Exercise: maximum zone-centre phonon frequency without LO shift and density of crystals that contain iridium

The table lists 11 crystals that contain iridium together with their maximum zone-centre phonon frequency without LO shift and density. All values were calculated with r2SCAN in the unnamed code.

```
crystal   structure  max. phonon at Γ, no LO shift (cm⁻¹)  density (g/cm³)
PtRhIr2        P4mm                                216.26            19.73
Ag2RhIr        P3m1                                220.87            13.72
Cu2AgIr      P4/mmm                                239.59            13.16
CuIr3         P-6m2                                240.36            19.36
TiZnIr2     Heusler                                252.76            14.70
TaAlNiIr       P4mm                                344.60            13.79
AlIr2W       P4/mmm                                371.66            17.48
ZrIrP2       P4/nmm                                376.60             8.97
LaIrSi3        I4mm                                379.36             7.60
Al2CuIr      P4/mmm                                403.34             9.76
ThIr2Si2     P4/nmm                                434.07            12.89
```

Compare any two crystals in the table. In most cases, the one with the higher density has the lower maximum zone-centre phonon frequency without LO shift. AlIr2W and Cu2AgIr run against this tendency. Although AlIr2W has the higher density (17.48 g/cm³, compared with 13.16 g/cm³ for Cu2AgIr), its maximum zone-centre phonon frequency without LO shift of 371.66 cm⁻¹ is higher than the 239.59 cm⁻¹ of Cu2AgIr. Likewise, CuIr3 does not follow the tendency when set beside Ag2RhIr. Its density of 19.36 g/cm³ is higher than the 13.72 g/cm³ of Ag2RhIr. Its maximum zone-centre phonon frequency without LO shift of 240.36 cm⁻¹ is nevertheless higher than the 220.87 cm⁻¹ of Ag2RhIr. Two crystals can match in the density and still differ in the maximum zone-centre phonon frequency without LO shift. For Ag2RhIr and TaAlNiIr the densities are 13.72 g/cm³ and 13.79 g/cm³. The maximum zone-centre phonon frequencies without LO shift are 220.87 cm⁻¹ and 344.60 cm⁻¹.